This file holds density and mean nearest-neighbour distance for 13 crystals of space group P4/mmm. The values come from PBE calculations run in Quantum ESPRESSO. Note on mean atomic mass: it is derived from the formula alone.

```
crystal    mean atomic mass (u)  density (g/cm³)  mean nearest-neighbour distance (Å)
ZnPt6Sn                     169            17.69                                 2.79
ZnPt                        130            14.89                                 2.69
Al2PtIr                     110            12.84                                 2.64
TiTa                        114            10.61                                 2.80
BaYAu2O5                     78             8.08                                 2.26
HfTi3N4                      47             7.66                                 2.10
Pb2SbI                      166             7.61                                 3.26
La2TiRuO6                    52             6.97                                 2.12
SnPb3S4                     109             6.77                                 2.96
CuAgF2                       52             6.17                                 2.37
CsTlI2                      148             5.49                                 3.83
Al4NiPd                      46             4.57                                 2.50
LiCuCl2                      35             3.46                                 2.57
```

The largest mean nearest-neighbour distance belongs to CsTlI2 (3.83 Å). The smallest mean nearest-neighbour distance belongs to HfTi3N4 (2.10 Å). In most cases, the mean nearest-neighbour distance is larger where the mean atomic mass is higher. This is a tendency, not a rule. Compare La2TiRuO6 and LiCuCl2. La2TiRuO6 has the higher mean atomic mass, 52 u against 35 u. But its mean nearest-neighbour distance is smaller, 2.12 Å against 2.57 Å.